The table below lists the maximum zone-centre phonon frequency without LO shift and elastic constant C12 of 8 crystals that contain selenium, calculated with GFN1-xTB in tblite.

```
crystal	structure	max. phonon at Γ, no LO shift (cm⁻¹)	C12 (GPa)
ZnPb3Te3Se	P4/mmm	168	103.74
ZnPb4Se5	I4/mmm	169	98.59
Zr2CuSe4	spinel	249	57.94
ZrW3Se5S3	P3m1	400	42.64
Ti3SeS2	P-6m2	276	41.43
NbMo3Se4S4	P3m1	368	31.47
WSeS	R3m	418	29.61
Be4Te3Se	P-4m2	665	24.14
```

Among these crystals, the maximum zone-centre phonon frequency without LO shift is highest for Be4Te3Se (665 cm⁻¹) and lowest for ZnPb3Te3Se (168 cm⁻¹). A tendency can be observed for the elastic constant C12 to be lower in crystals whose maximum zone-centre phonon frequency without LO shift is higher, though not without exceptions. ZrW3Se5S3 departs from this tendency: its maximum zone-centre phonon frequency without LO shift is higher than that of Ti3SeS2 (400 cm⁻¹ against 276 cm⁻¹), yet its elastic constant C12 is higher (42.64 GPa against 41.43 GPa).